We calculate the minimum direct gaps of 10 crystals with the wurtzite structure with TASK, using GPAW 26.7.0, and collect the results in the table below. The crystal structures used here are relaxed beforehand with PBE. The mean atomic mass is not a calculated result. It follows from the formula.

```json
[
  {"crystal": "SiC", "mean atomic mass (u)": 20, "minimum direct gap (eV)": 5.05},
  {"crystal": "GaN", "mean atomic mass (u)": 42, "minimum direct gap (eV)": 2.87},
  {"crystal": "BAs", "mean atomic mass (u)": 43, "minimum direct gap (eV)": 2.56},
  {"crystal": "GaP", "mean atomic mass (u)": 50, "minimum direct gap (eV)": 2.23},
  {"crystal": "InN", "mean atomic mass (u)": 64, "minimum direct gap (eV)": 0.37},
  {"crystal": "InP", "mean atomic mass (u)": 73, "minimum direct gap (eV)": 1.67},
  {"crystal": "InAs", "mean atomic mass (u)": 95, "minimum direct gap (eV)": 0.44},
  {"crystal": "ZnTe", "mean atomic mass (u)": 96, "minimum direct gap (eV)": 2.48},
  {"crystal": "InSb", "mean atomic mass (u)": 118, "minimum direct gap (eV)": 0.17},
  {"crystal": "CdTe", "mean atomic mass (u)": 120, "minimum direct gap (eV)": 1.87}
]
```

- Crystals with a larger minimum direct gap mostly have a lower mean atomic mass.
- One departure is seen for ZnTe, whose minimum direct gap of 2.48 eV is larger than the 0.37 eV of InN, while its mean atomic mass of 96 u is higher than the 64 u of InN.
- We see the same break for CdTe compared with InAs. The minimum direct gap of CdTe is larger, at 1.87 eV against 0.44 eV for InAs, while its mean atomic mass is higher, at 120 u against 95 u.
- SiC shows the largest minimum direct gap in the table, at 5.05 eV, while InSb has the smallest, at 0.17 eV.